## Comparing density, mean nearest-neighbour distance and density of states near the Fermi level in crystals of space group P3m1

The table below collects the density, mean nearest-neighbour distance and density of states near the Fermi level for 7 crystals of space group P3m1, computed with PBE in GPAW.

| crystal | density (g/cm³) | mean nearest-neighbour distance (Å) | DOS within 0.2 eV of the Fermi level (states/eV per atom) |
|---|---|---|---|
| Al5NiCuPt2 | 7.146 | 2.49 | 0.526 |
| ScInBiN | 7.022 | 2.30 | 0.427 |
| Au3PdSn | 13.329 | 2.77 | 0.424 |
| PtTeSe | 9.529 | 2.63 | 0.336 |
| NbSi3Ge2C2 | 4.948 | 2.13 | 0.274 |
| In3NiCu | 8.197 | 2.66 | 0.257 |
| Al2CuGeC | 4.463 | 2.20 | 0.251 |

As a rough rule in this table, a higher density goes along with a larger mean nearest-neighbour distance, with some exceptions. Not every pair fits. With 9.529 g/cm³, PtTeSe has a higher density than In3NiCu (8.197 g/cm³), and still its mean nearest-neighbour distance of 2.63 Å is smaller than that of In3NiCu, 2.66 Å. Nothing in the table has a mean nearest-neighbour distance above that of Au3PdSn, 2.77 Å, or below that of NbSi3Ge2C2, 2.13 Å.